The following 9 films with (001) faces were calculated with PBEsol in VASP, and the table gives their surface energy and mean nearest-neighbour distance.

```
crystal,crystal structure,film,surface energy (J/m²),mean nearest-neighbour distance (Å)
LaNiSi2(001),Cmcm,8.2 Å,1.5,2.50
HfN(001),rock salt,4.5 Å,1.8,2.20
Co2Pd(001),Immm,7.9 Å,2.8,2.46
Hf2Ti3N5(001),Immm,22.9 Å,3.2,2.12
Cs2Te(001),Pnma,11.4 Å,0.2,3.66
PbS(001),rock salt,18.0 Å,0.3,2.79
SiO2(001),P4_32_12,7.0 Å,2.1,1.59
ZrTi4N5(001),I4/m,6.5 Å,1.4,2.05
KHgS(001),C2/m,21.3 Å,0.2,2.82
```

In general, the mean nearest-neighbour distance is smaller where the surface energy is higher. The relation is a tendency, not a rule. A counterexample is Co2Pd(001) against ZrTi4N5(001): its surface energy is higher (2.8 J/m² against 1.4 J/m²), but its mean nearest-neighbour distance of 2.46 Å is larger than the 2.05 Å of ZrTi4N5(001). Another case: with surface energy values of 3.2 J/m² for Hf2Ti3N5(001) and 2.1 J/m² for SiO2(001), Hf2Ti3N5(001) has the higher surface energy, while its mean nearest-neighbour distance of 2.12 Å is larger than the value of 1.59 Å found for SiO2(001).